The following table gives calculated values of defect formation energy and density of states near the Fermi level for 6 thallium vacancies. All calculations used PBEsol and were run in Quantum ESPRESSO.

```
crystal   crystal structure                        defect  defect formation energy (eV)  DOS within 0.4 eV of the Fermi level (states/eV per atom)
TlCu2Te2             I4/mmm  Tl vacancy, cell of 24 atoms                          0.50                                                        0.4
Na6TlBi                R-3m  Tl vacancy, cell of 31 atoms                          0.52                                                        0.3
VTlAgF6               F-43m  Tl vacancy, cell of 35 atoms                          0.93                                                        0.5
LaTlHg2             Heusler  Tl vacancy, cell of 31 atoms                          0.96                                                        0.5
Li3TlTe3              Pm-3m  Tl vacancy, cell of 27 atoms                          1.51                                                        0.5
TlPd5As              P4/mmm  Tl vacancy, cell of 27 atoms                          2.70                                                        0.3
```

Within this set, the defect formation energy does not follow the density of states near the Fermi level in any clear way. At one end of the defect formation energy range stands the Tl vacancy in TlPd5As with 2.70 eV. At the other end stands the Tl vacancy in TlCu2Te2 with 0.50 eV.